**Calculated maximum gap near the Fermi level and distance to the site's neighbours: point defects in crystals that contain tin**

Each row holds one of 8 point defects in crystals that contain tin. The columns give maximum gap near the Fermi level and distance to the site's neighbours. The values come from calculations with PBEsol in the unnamed code.

```
crystal	crystal structure	defect	max. gap near the Fermi level (eV)	mean distance to neighbours (Å)
SnSb2Te4	–	In-doped, sheet, cell of 28 atoms	0.267	3.079
SiSnSe2S2	C2	10% Cl	0.901	2.579
SnS2	I4_1/amd	Ta-doped, cell of 24 atoms	0.453	2.462
BaZr2SnO6	Pmm2	Au-doped, cell of 40 atoms	2.116	2.327
Sr2SnO4	Cmce	Pb-doped, cell of 28 atoms	2.401	2.155
SiGeSn2O8	P2	In-doped, cell of 48 atoms	1.894	2.093
MgZnSn2O6	R3	Sb-doped, cell of 40 atoms	1.726	2.050
ZnSi2SnO7	C2	B-doped, cell of 33 atoms	2.688	1.474
```

The distance to the site's neighbours ranges from 1.474 Å for B-doped ZnSi2SnO7 to 3.079 Å for In-doped SnSb2Te4. The table shows a tendency. As the distance to the site's neighbours grows, the maximum gap near the Fermi level mostly falls. Compare Au-doped BaZr2SnO6 with Sb-doped MgZnSn2O6. The distance to the site's neighbours of Au-doped BaZr2SnO6 is larger: 2.327 Å against 2.050 Å. The maximum gap near the Fermi level of Au-doped BaZr2SnO6 is larger: 2.116 eV against 1.726 eV.